### Crystals of space group R-3m: band gaps

For 10 crystals of space group R-3m, band gaps were calculated with MVS in VASP and are tabulated below. The underlying crystal structures were obtained by relaxation with r2SCAN. Mean atomic masses are taken from the formulas rather than computed.

```
crystal  mean atomic mass (u)  band gap (eV)
Mg2SeS                     40            3.1
Bi                        209            0.0
SrCaO2                     40            4.0
GaCuO2                     41            1.6
MgCN2                      16            4.6
ZnCN2                      26            2.9
Mg2TeSe                    64            1.5
Ag6Au7                    156            0.0
Sr2TeSe                    95            2.5
Sb                        122            0.0
```

The 3 crystals that contain magnesium have a mean band gap of 3.1 eV, against 1.6 eV for the rest. Crystals with a larger band gap mostly have a lower mean atomic mass. One departure: SrCaO2 exceeds ZnCN2 in band gap (4.0 eV against 2.9 eV), while its mean atomic mass of 40 u is higher than the 26 u of ZnCN2.